For 8 crystals of space group Pm-3m, UPET calculations at the PET-OMat-S level give the bulk modulus and Young's modulus shown below.

\begin{tabular}{lrr}
\hline
crystal & bulk modulus (GPa) & Young's modulus (GPa) \\
\hline
Ba4Se3S & 36.7 & 54 \\
La3AlB & 45.0 & 44 \\
Fe4N & 125.6 & 94 \\
Cd3CoO4 & 136.7 & 121 \\
Ni2CuSn & 142.1 & 70 \\
Fe3PdN & 167.0 & 109 \\
VGaCo2 & 173.3 & 228 \\
ZnNi3C & 200.6 & 175 \\
\hline
\end{tabular}

Of all entries, ZnNi3C has the highest bulk modulus (200.6 GPa) and Ba4Se3S the lowest (36.7 GPa). Crystals with a higher bulk modulus mostly have a higher Young's modulus as well. Compare La3AlB with Ba4Se3S. With 45.0 GPa, La3AlB has the higher bulk modulus (against 36.7 GPa), yet its Young's modulus of 44 GPa is lower than the 54 GPa of Ba4Se3S.